Below are calculated values of the minimum optical phonon frequency, formation energy and volume per atom for 10 crystals that contain aluminium, obtained with MACE-MPA-0 in MACE 0.3.16.

\begin{tabular}{lrrrr}
\hline
crystal & structure & min. optical phonon at Γ (cm⁻¹) & formation energy (eV/atom) & volume per atom (Å³) \\
\hline
TiAlO3 & R3c & 207 & -2.9830 & 9.6 \\
AlGa2InO6 & P-3m1 & 97 & -2.1218 & 11.0 \\
GaAlN2 & R3m & 165 & -0.9881 & 11.2 \\
Mn2AlCo & F-43m & 165 & -0.2501 & 11.7 \\
AlCuRh & Fmmm & -142 & -0.2140 & 14.0 \\
ZnAlCo & half-Heusler & 193 & -0.0293 & 15.0 \\
Al2Ni2CuRu & P-4m2 & -61 & -0.0057 & 15.4 \\
AlAgSn & I4mm & -33 & 0.0960 & 20.8 \\
AlBSbAs & Pmm2 & 85 & 0.1012 & 20.4 \\
AlCu2Mo & F-43m & 146 & 0.1676 & 13.4 \\
\hline
\end{tabular}

- AlCu2Mo stands out with the highest formation energy, 0.1676 eV/atom, whereas the lowest value, -2.9830 eV/atom, is found for TiAlO3.
- The volume per atom and the formation energy broadly rise together: a larger volume per atom usually comes with a higher formation energy.
- Al2Ni2CuRu and AlCu2Mo go against this tendency: with a volume per atom of 15.4 Å³, Al2Ni2CuRu exceeds AlCu2Mo (13.4 Å³) in this respect, yet its formation energy, -0.0057 eV/atom, is lower than that of AlCu2Mo, 0.1676 eV/atom.

Negative values among the phonon frequencies in the table represent imaginary frequencies. Their presence means that this form of the structure is not stable. Some of these crystals exist only on paper, and calculations like these do not show which of them can be made.